### Hydrogen-doped crystals that contain oxygen and their maximum atomic spin moment and change in volume per atom

Below are 19 hydrogen-doped crystals that contain oxygen. We calculated their maximum atomic spin moment and change in volume per atom with r2SCAN, using the unnamed plane-wave code.

| crystal | crystal structure | defect | max. spin moment of an atom (μB) | change in volume (%) |
|---|---|---|---|---|
| GeO2 | P4_12_12 | H-doped, cell of 24 atoms | 0.14 | 3.361 |
| SiO2 | C2/c | H-doped, cell of 24 atoms | 0.11 | 2.370 |
| SrSiO3 | cubic perovskite | H-doped, cell of 40 atoms | 0.16 | 1.656 |
| CaSiO3 | cubic perovskite | H-doped, cell of 40 atoms | 0.12 | 1.310 |
| Ca2SiO4 | I4/mmm | H-doped, cell of 35 atoms | 0.11 | 1.065 |
| ZrSiO4 | I4_1/amd | H-doped, cell of 36 atoms | 0.22 | 0.914 |
| Si2N2O | Cmc2_1 | H-doped, cell of 60 atoms | 0.11 | 0.780 |
| TiO2 | P4_2/mnm | H-doped, cell of 24 atoms | 0.18 | 0.748 |
| MgAl2O4 | Cmcm | H-doped, cell of 70 atoms | 0.10 | 0.648 |
| Nb2O5 | C2/c | H-doped, cell of 28 atoms | 0.30 | 0.637 |
| BeO | wurtzite | H-doped, cell of 72 atoms | 0.08 | 0.436 |
| GeNi2O4 | spinel | H-doped, cell of 28 atoms | 1.68 | 0.285 |
| Y2O3 | Ia-3 | H-doped, cell of 40 atoms | 0.06 | 0.238 |
| ThO2 | fluorite | H-doped, cell of 24 atoms | 0.05 | 0.033 |
| LaNiO3 | R-3c | H-doped, cell of 40 atoms | 1.22 | -0.151 |
| Y2Si2O7 | P2_1/m | H-doped, cell of 44 atoms | 0.09 | -0.302 |
| La4Zr3HfO14 | R-3m | H-doped, cell of 44 atoms | 0.09 | -0.333 |
| HfO2 | Pca2_1 | H-doped, cell of 24 atoms | 0.09 | -0.424 |
| NiO | rock salt | H-doped, cell of 32 atoms | 1.69 | -0.877 |

In this table, maximum atomic spin moment and change in volume per atom show no clear relation. Take the 3 crystals that contain nickel. On average, their change in volume per atom is -0.248 %. The other crystals average 0.821 %. H-doped NiO has the smallest change in volume per atom of all entries. H-doped GeO2 has the largest change in volume per atom.